**Table of band gaps for crystals of four elements**

The following 7 crystals of four elements are shown with band gaps. The calculations used PBE0 and were run in VASP. The geometries come from an earlier relaxation with r2SCAN+D3(BJ). Unlike the other values, the mean atomic mass follows directly from the formula.

<table>
<tr><th>crystal</th><th>structure</th><th>mean atomic mass (u)</th><th>band gap (eV)</th></tr>
<tr><td>Bi5SbTe8S</td><td>Cm</td><td>148</td><td>1.41</td></tr>
<tr><td>SnH9C3Br</td><td>P2_1/m</td><td>17</td><td>6.42</td></tr>
<tr><td>SnH9C3Cl</td><td>P2_1/m</td><td>14</td><td>6.78</td></tr>
<tr><td>SnH9C3I</td><td>P2_1/m</td><td>21</td><td>5.68</td></tr>
<tr><td>Al2CdSnO6</td><td>P-3m1</td><td>38</td><td>1.13</td></tr>
<tr><td>Na2La2SbCl5</td><td>I4/mmm</td><td>62</td><td>1.13</td></tr>
<tr><td>Bi5SbTe4S5</td><td>Cm</td><td>122</td><td>1.26</td></tr>
</table>

The band gap and the mean atomic mass tend to run opposite. A larger band gap usually comes with a lower mean atomic mass. This does not hold for Bi5SbTe8S and Al2CdSnO6. Bi5SbTe8S has the larger band gap of the two, 1.41 eV against 1.13 eV. Its mean atomic mass of 148 u is higher than the 38 u of Al2CdSnO6. The band gap drops at every step along SnH9C3Cl 6.78 eV, SnH9C3Br 6.42 eV, SnH9C3I 5.68 eV, where one element moves down its group.